Calculations with r2SCAN+rVV10 in VASP 6.6.1 gave the densities of 9 crystals of three elements, which are listed here. The column of mean atomic mass follows from composition alone.

| crystal | density (g/cm³) | mean atomic mass (u) |
|---|---|---|
| Pb3TeSe2 (C2/c) | 8.16 | 151.2 |
| GaInN2 (R-3m) | 8.05 | 53.1 |
| SiGe3C4 (Pm-3m) | 6.24 | 36.8 |
| Ge3SnSe4 (Pm-3m) | 5.86 | 81.6 |
| MoSeS (Pm) | 5.83 | 69.0 |
| AlInO3 (R3m) | 5.82 | 38.0 |
| GeSnO2 (Pmn2_1) | 5.29 | 55.8 |
| NaInO (P4/mmm) | 5.28 | 51.3 |
| SnSeS (P3m1) | 5.16 | 76.6 |

- Within this set, the mean atomic mass does not follow the density in any clear way.
- Pb3TeSe2 and GaInN2 have nearly the same density (8.16 g/cm³ and 8.05 g/cm³), but their mean atomic mass differs clearly: 151.2 u against 53.1 u.
- Of the crystals listed, Pb3TeSe2 has the highest density (8.16 g/cm³) and SnSeS the lowest density (5.16 g/cm³).
- The 3 crystals that contain tin have a mean density of 5.44 g/cm³, the others one of 6.56 g/cm³.